**Crystals of four elements: transverse speed of sound, bulk modulus and Young's modulus**

The table lists transverse speed of sound, bulk modulus and Young's modulus for 15 crystals of four elements. All values were calculated with MACE-MPA-0 in MACE.

| crystal | structure | transverse speed of sound (km/s) | bulk modulus (GPa) | Young's modulus (GPa) |
|---|---|---|---|---|
| Co2W2BAs | Pmn2_1 | 2.87 | 306.56 | 298.4 |
| HfTiNbN3 | Cmmm | 3.52 | 279.26 | 301.9 |
| Ti2Cr2CN3 | Cmm2 | 4.53 | 224.69 | 312.1 |
| Ta2Mo2Si5Ge3 | Amm2 | 3.98 | 194.77 | 333.3 |
| Si3Ge2PbC6 | P31m | 4.24 | 170.97 | 252.7 |
| TiAl8CoNi4 | P2/m | 3.92 | 136.64 | 186.6 |
| Ti3VSi4Ge4 | Imm2 | 3.14 | 108.15 | 141.4 |
| Si5Ge2Sn2C | Cm | 2.73 | 67.98 | 81.1 |
| Ga2BSbAs2 | I-4m2 | 2.18 | 64.32 | 68.1 |
| Zn2GaAgS4 | Ama2 | 2.23 | 61.81 | 57.1 |
| GaCd2AgS4 | I-42m | 1.92 | 52.14 | 45.2 |
| Mg4CdHgAs4 | Pm | 1.55 | 48.89 | 35.0 |
| SrZnAl2As | P3m1 | 1.48 | 40.18 | 24.4 |
| InCuSnBi | P3m1 | 1.13 | 37.06 | 28.0 |
| GaInCdS4 | P222 | 2.13 | 36.25 | 46.6 |

In most cases, the crystal with the higher transverse speed of sound also has the higher Young's modulus. Compare Si3Ge2PbC6 with HfTiNbN3. The transverse speed of sound is 4.24 km/s for Si3Ge2PbC6 and 3.52 km/s for HfTiNbN3. The Young's modulus is 252.7 GPa for Si3Ge2PbC6 and 301.9 GPa for HfTiNbN3, so Si3Ge2PbC6 has the lower Young's modulus despite its higher transverse speed of sound. The same happens for TiAl8CoNi4 and Co2W2BAs. Of the two, TiAl8CoNi4 has the higher transverse speed of sound (3.92 km/s vs. 2.87 km/s). Its Young's modulus is still lower (186.6 GPa vs. 298.4 GPa).